# Results for crystals that contain gallium: band gap and volume per atom

Using VASP, the band gap and volume per atom of 12 crystals that contain gallium were calculated with r2SCAN. The results are tabulated below. The mean atomic mass is derived from the chemical formula rather than from the calculations.

```
crystal       structure  mean atomic mass (u)  band gap (eV)  volume per atom (Å³)
AlGa3SbP5           R3m                  51.3           0.00                 22.12
GaFeCo2         Heusler                  60.9           0.00                 11.38
GaIn3As2P2           Cm                  78.2           0.64                 25.60
AlGa3Cd2S8           C2                  51.2           2.86                 22.77
GaInAsN             R3m                  68.4           0.00                 19.14
Sc2Ga2InN5         Immm                  41.4           1.66                 11.00
Ga3InSb4           Pmm2                 101.4           0.16                 30.37
GaCuS2             Amm2                  49.3           0.00                 18.76
GaInCu2Se4          I-4                  78.4           0.32                 23.19
Al3Ga3Sb4As2       Pmm2                  77.2           0.44                 27.01
MnGa4             Im-3m                  66.8           0.00                 17.08
Al3GaInAs5           Pm                  64.0           1.25                 23.86
```

The volume per atom is largest for Ga3InSb4 and smallest for Sc2Ga2InN5, with values of 30.37 Å³ and 11.00 Å³ respectively. Crystals with a larger volume per atom mostly have a higher mean atomic mass as well. Not all crystals follow this pattern. For AlGa3Cd2S8, the volume per atom is 22.77 Å³ and thus larger than the 17.08 Å³ of MnGa4, while the mean atomic mass of AlGa3Cd2S8 (51.2 u) is lower than that of MnGa4 (66.8 u). The crystals AlGa3Cd2S8 and GaInCu2Se4 have nearly the same volume per atom (22.77 Å³ and 23.19 Å³) but clearly different values of mean atomic mass (51.2 u and 78.4 u).

Calculations of this kind do not establish that every one of these crystals can be made. Some of them exist only on paper.